Crystals of two elements: volume per atom and density

The table lists volume per atom and density for 14 crystals of two elements, calculated with BLYP+D3(BJ) in GPAW. The mean atomic mass follows directly from each formula and is not an output of the calculations.

```
crystal             volume per atom (Å³)  density (g/cm³)  mean atomic mass (u)
BP (zinc blende)                    11.4              3.0                    21
ZnS (wurtzite)                      19.3              4.2                    49
SnS2 (CdI2 type)                    22.1              4.6                    61
TiC (WC type)                       10.5              4.8                    30
GaAs (zinc blende)                  23.2              5.2                    72
CdSe (wurtzite)                     28.5              5.6                    96
SnSe2 (CdI2 type)                   25.6              6.0                    92
HfS2 (CdI2 type)                    21.2              6.3                    81
NbB2 (P6/mmm)                        8.9              7.1                    38
MoP (WC type)                       14.1              7.5                    63
HfTe2 (CdI2 type)                   28.7              8.4                   145
TaSe2 (CdI2 type)                   20.8              9.0                   113
HfO2 (fluorite)                     10.9             10.7                    70
CuPd (CsCl type)                    13.0             10.8                    85
```

The volume per atom ranges from 8.9 Å³ for NbB2 to 28.7 Å³ for HfTe2. Sorting by mean atomic mass roughly sorts by volume per atom as well, with larger volumes per atom mostly among crystals of higher mean atomic mass. The tendency fails for CuPd compared with SnS2. Its mean atomic mass is higher (85 u against 61 u), but its volume per atom is smaller (13.0 Å³ against 22.1 Å³). The same deviation occurs for TaSe2 and GaAs. With 113 u against 72 u, TaSe2 has the higher mean atomic mass, yet its volume per atom of 20.8 Å³ is smaller than the 23.2 Å³ of GaAs. Crystals that contain selenium (3 in the table) average 25.0 Å³ in volume per atom, while the others average 16.7 Å³.